The following table gives the calculated ionisation energy, electron affinity and band gap of 7 films with (010) faces that contain sulfur. The calculations were carried out with PBEsol in GPAW. The structures used here had previously been relaxed with r2SCAN.

| crystal | crystal structure | film | ionisation energy (eV) | electron affinity (eV) | band gap (eV) |
|---|---|---|---|---|---|
| PbSnS2(010) | Amm2 | 6.2 Å | 4.8 | 3.966 | 0.818 |
| Pb3Se2S(010) | Immm | 12.1 Å | 4.5 | 3.346 | 1.124 |
| Cd3SeS2(010) | Imm2 | 6.3 Å | 5.7 | 4.194 | 1.528 |
| Zn2BeTeS2(010) | Imm2 | 7.8 Å | 4.9 | 3.242 | 1.659 |
| Cd4TeSeS2(010) | Cm | 6.4 Å | 5.8 | 4.020 | 1.762 |
| GaInTeS2(010) | Imm2 | 15.0 Å | 5.1 | 3.340 | 1.790 |
| PbSO3(010) | P2_1/m | 5.3 Å | 5.9 | 2.603 | 3.259 |

The values of the band gap extend from 0.818 eV, obtained for PbSnS2(010), up to 3.259 eV, obtained for PbSO3(010). The band gap tends to be larger where the ionisation energy is higher. An exception is provided by PbSnS2(010) and Pb3Se2S(010). The ionisation energy is higher for PbSnS2(010), at 4.8 eV compared with 4.5 eV, yet the band gap of PbSnS2(010) is smaller, at 0.818 eV compared with 1.124 eV.